# Values of volume per atom and density for crystals of three elements

We calculated volume per atom and density for 8 crystals of three elements. The method was BLYP+D3(BJ) and the program was VASP 6.6.1. The results are collected in the table below. The mean atomic mass is not a calculated result. It follows directly from the formula of each crystal.

| crystal | volume per atom (Å³) | density (g/cm³) | mean atomic mass (u) |
|---|---|---|---|
| KTaO3 (cubic perovskite) | 12.97 | 6.9 | 53.61 |
| Mn3SnN (Pm-3m) | 11.47 | 8.6 | 59.51 |
| LaRh3C (Pm-3m) | 15.17 | 10.1 | 91.93 |
| LiNO3 (R-3c) | 9.42 | 2.4 | 13.79 |
| CaAuSi (P-6m2) | 19.69 | 7.5 | 88.38 |
| BPO4 (I-4) | 10.50 | 2.8 | 17.63 |
| SrAuSi3 (I4mm) | 19.14 | 6.4 | 73.77 |
| MgZn2O3 (P-3m1) | 9.71 | 5.8 | 33.84 |

- On the whole, a larger volume per atom goes with a higher mean atomic mass in this table. A few crystals may not follow this.
- Not every pair fits. Compare KTaO3 (volume per atom 12.97 Å³, mean atomic mass 53.61 u) with Mn3SnN (volume per atom 11.47 Å³, mean atomic mass 59.51 u). The volume per atom is larger for KTaO3, and yet the mean atomic mass is lower.
- Averaged over the 4 crystals that contain oxygen, the volume per atom is 10.65 Å³. Averaged over all other crystals, it is 16.37 Å³.